Calculated substitution energy and change in volume per atom of selenium-doped crystals

The table contains 12 selenium-doped crystals. For each crystal it shows the substitution energy and change in volume per atom, calculated with MACE-MPA-0+D3(BJ) in MACE.

| crystal | crystal structure | defect | substitution energy (eV) | change in volume (%) |
|---|---|---|---|---|
| La2O3 | P-3m1 | Se-doped, cell of 45 atoms | 5.01 | 4.0 |
| Si2N2O | Cmc2_1 | Se-doped, cell of 30 atoms | 4.50 | 3.6 |
| Na3InP2O8 | C2/m | Se-doped, cell of 42 atoms | 4.19 | 4.1 |
| LiCl | rock salt | Se-doped, cell of 54 atoms | 3.65 | 2.4 |
| KBr | CsCl type | Se-doped, cell of 32 atoms | 2.83 | 0.9 |
| ZrNCl | R-3m | Se-doped, cell of 24 atoms | 1.85 | 1.8 |
| ZrI2Cl2 | P2/c | Se-doped, cell of 30 atoms | 1.80 | -0.7 |
| CdHgI2Br2 | P-4m2 | Se-doped, cell of 24 atoms | 1.52 | 0.3 |
| TiIN | Pmmn | Se-doped, cell of 24 atoms | 0.89 | -1.4 |
| BiI | C2/m | Se-doped, cell of 24 atoms | 0.59 | -1.6 |
| AlGaBiSb | R3m | Se-doped, cell of 28 atoms | -0.44 | -0.8 |
| Al2In4Sb5P | P3m1 | Se-doped, cell of 36 atoms | -0.84 | -0.9 |

The substitution energy is highest for Se-doped La2O3, at 5.01 eV, and lowest for Se-doped Al2In4Sb5P, at -0.84 eV. The table shows a tendency for the change in volume per atom to increase with the substitution energy. Some crystals do not fit this tendency. Se-doped TiIN and Se-doped AlGaBiSb do not follow this tendency. Se-doped TiIN has the higher substitution energy (0.89 eV against -0.44 eV), but its change in volume per atom is smaller (-1.4 % against -0.8 %). If we take the 3 crystals that contain oxygen, their average substitution energy is 4.57 eV. The remaining crystals average 1.32 eV.

The energies below describe neutral defects. Any atom added or removed is exchanged with the pure element.